## Computed mean nearest-neighbour distance and surface energy for films with (11-20) faces

Listed below are the mean nearest-neighbour distance and surface energy of 13 films with (11-20) faces, as calculated in LAMMPS with MEAM.

\begin{tabular}{lrrrr}
\hline
crystal & crystal structure & film & mean nearest-neighbour distance (Å) & surface energy (J/m²) \\
\hline
Co2Pd(11-20) & CdI2 type & 3.9 Å & 2.4314 & 2.05 \\
Cu2Pt(11-20) & P-3m1 & 5.4 Å & 2.4780 & 1.73 \\
NiPd(11-20) & WC type & 5.4 Å & 2.4646 & 1.59 \\
Li(11-20) & R-3m & 7.7 Å & 3.0060 & 0.41 \\
CoPd(11-20) & R-3m & 4.0 Å & 2.5154 & 1.98 \\
Ag(11-20) & R-3m & 5.7 Å & 2.7560 & 0.95 \\
NiCu(11-20) & R-3m & 7.4 Å & 2.4522 & 1.65 \\
Zr(11-20) & hcp & 8.1 Å & 3.0285 & 2.38 \\
Ir(11-20) & hcp & 8.3 Å & 2.7053 & 2.97 \\
Si5C3(11-20) & R3m & 6.4 Å & 1.8126 & 1.71 \\
Rh(11-20) & hcp & 9.5 Å & 2.6675 & 2.89 \\
Pt(11-20) & hcp & 9.7 Å & 2.6298 & 2.04 \\
FePd(11-20) & R-3m & 5.3 Å & 2.5760 & 2.01 \\
\hline
\end{tabular}

The largest mean nearest-neighbour distance in the table belongs to Zr(11-20), at 3.0285 Å, while the smallest is that of Si5C3(11-20), at 1.8126 Å. The surface energy does not appear to follow the mean nearest-neighbour distance in any consistent way across this set of crystals.